**Films that contain arsenic and their calculated band gap and ionisation energy**

Listed below are the band gap and ionisation energy of 14 films that contain arsenic, as calculated in VASP with r2SCAN. Structural relaxation had been carried out beforehand with PBE, and the resulting structures were used without further change.

```json
[
  {"crystal": "AlAs(11-20)", "crystal structure": "wurtzite", "film": "4.0 Å", "band gap (eV)": 2.34, "ionisation energy (eV)": 5.964},
  {"crystal": "Al3AsP2(010)", "crystal structure": "Imm2", "film": "11.8 Å", "band gap (eV)": 1.39, "ionisation energy (eV)": 5.744},
  {"crystal": "Al2Ga2InAs5(11-20)", "crystal structure": "R3m", "film": "4.1 Å", "band gap (eV)": 2.03, "ionisation energy (eV)": 5.616},
  {"crystal": "AlGa4As5(11-20)", "crystal structure": "R3m", "film": "4.1 Å", "band gap (eV)": 1.94, "ionisation energy (eV)": 5.563},
  {"crystal": "Al2GaAs3(100)", "crystal structure": "–", "film": "8 Å, As at the surface", "band gap (eV)": 1.45, "ionisation energy (eV)": 5.530},
  {"crystal": "AlIn2As2P(010)", "crystal structure": "Cm", "film": "8.4 Å", "band gap (eV)": 1.61, "ionisation energy (eV)": 5.460},
  {"crystal": "AlIn4As4P(11-20)", "crystal structure": "R3m", "film": "8.6 Å", "band gap (eV)": 1.35, "ionisation energy (eV)": 5.327},
  {"crystal": "AlGa2As3(11-20)", "crystal structure": "P3m1", "film": "10.2 Å", "band gap (eV)": 1.11, "ionisation energy (eV)": 5.327},
  {"crystal": "In2AsP(11-20)", "crystal structure": "R3m", "film": "6.4 Å", "band gap (eV)": 0.86, "ionisation energy (eV)": 5.284},
  {"crystal": "InAs(110)", "crystal structure": "zinc blende", "film": "8.8 Å", "band gap (eV)": 1.07, "ionisation energy (eV)": 5.164},
  {"crystal": "In5Sb4As(100)", "crystal structure": "I-4m2", "film": "4.7 Å", "band gap (eV)": 1.03, "ionisation energy (eV)": 5.035},
  {"crystal": "AlIn2Sb2As(11-20)", "crystal structure": "P3m1", "film": "9.0 Å", "band gap (eV)": 1.16, "ionisation energy (eV)": 5.019},
  {"crystal": "Ga2InSb2As(11-20)", "crystal structure": "P3m1", "film": "8.8 Å", "band gap (eV)": 0.99, "ionisation energy (eV)": 4.922},
  {"crystal": "GaIn2Sb2As(010)", "crystal structure": "Imm2", "film": "6.7 Å", "band gap (eV)": 0.18, "ionisation energy (eV)": 4.771}
]
```

On the whole, the band gap is larger where the ionisation energy is higher. Compared with AlIn2Sb2As(11-20), In2AsP(11-20) has the higher ionisation energy (5.284 eV against 5.019 eV) and nevertheless the smaller band gap (0.86 eV against 1.16 eV), contrary to the tendency. The largest band gap in the table belongs to AlAs(11-20), at 2.34 eV, while the smallest is that of GaIn2Sb2As(010), at 0.18 eV.